### Values of bulk moduli for crystals of space group P6_3/mmc

Calculated bulk moduli are given here for 7 crystals of space group P6_3/mmc. The method is LDA, and the program is the unnamed code. The mean atomic mass is taken from the formula, not from the calculations.

```
crystal,mean atomic mass (u),bulk modulus (GPa)
Co3Si,51.22,293
ZrC,51.62,245
Cu3Ge,65.82,164
MgO,20.15,142
CaO,28.04,103
SrO,51.81,83
MgZn2,51.69,82
```

At 293 GPa, Co3Si has the highest bulk modulus in the table. At the other end stands MgZn2, with 82 GPa. Across this table, knowing the mean atomic mass of a crystal says little about its bulk modulus.

The bulk modulus falls steadily along MgO 142 GPa, CaO 103 GPa, SrO 83 GPa. In this series one element moves down its group. The mean atomic mass hardly separates Co3Si (51.22 u) from MgZn2 (51.69 u). The bulk modulus does, at 293 GPa against 82 GPa. Averaged over the 3 crystals that contain oxygen, the bulk modulus is 109 GPa. Averaged over the others, it is 196 GPa.